Computed formation energy, density and mean nearest-neighbour distance of some crystals that contain silicon

Here we compare 14 crystals that contain silicon by their formation energy, density and mean nearest-neighbour distance. The values are not measured but calculated, with r2SCAN in VASP. The mean atomic mass needs no calculation of this kind, since it follows from the formula alone.

```
crystal      structure  mean atomic mass (u)  formation energy (eV/atom)  density (g/cm³)  mean nearest-neighbour distance (Å)
Ni3PdIr2Si3       Amm2                    83                     -0.5628            11.28                               2.3090
PdWMoSi3          Amm2                    78                      0.0095             9.24                               2.5654
TiNbW2Si4         Pmm2                    78                     -0.1911             8.63                               2.5925
Cd3SiO           Pm-3m                    76                      0.0107             6.69                               2.4680
TaSi3Ge4         P-43m                    69                      0.4084             5.10                               2.4387
CoSi2         fluorite                    38                     -0.4178             5.10                               2.3007
CoNi3Si8          Pmmm                    38                     -0.4032             5.00                               2.2998
SiGeSn4As8          Pm                    84                      0.1447             4.83                               2.4963
ZrTi2VSi8         Pmm2                    39                     -0.4856             4.41                               2.4993
NbSi7C8             Cm                    24                     -0.1889             3.69                               1.8967
Na2PtSi2         P-3m1                    59                      0.0284             3.45                               2.5333
CaSiN2           I-42d                    24                     -1.4670             3.32                               1.9217
Si7Sn             C2/m                    39                      0.0777             3.02                               2.3752
TiSi2O6             C2                    22                     -3.1037             2.58                               1.6402
```

On the whole, the mean atomic mass is higher where the mean nearest-neighbour distance is larger, though the tendency is not without exceptions. An exception is ZrTi2VSi8: its mean nearest-neighbour distance is larger than that of Ni3PdIr2Si3 (2.4993 Å against 2.3090 Å), yet its mean atomic mass is lower (39 u against 83 u).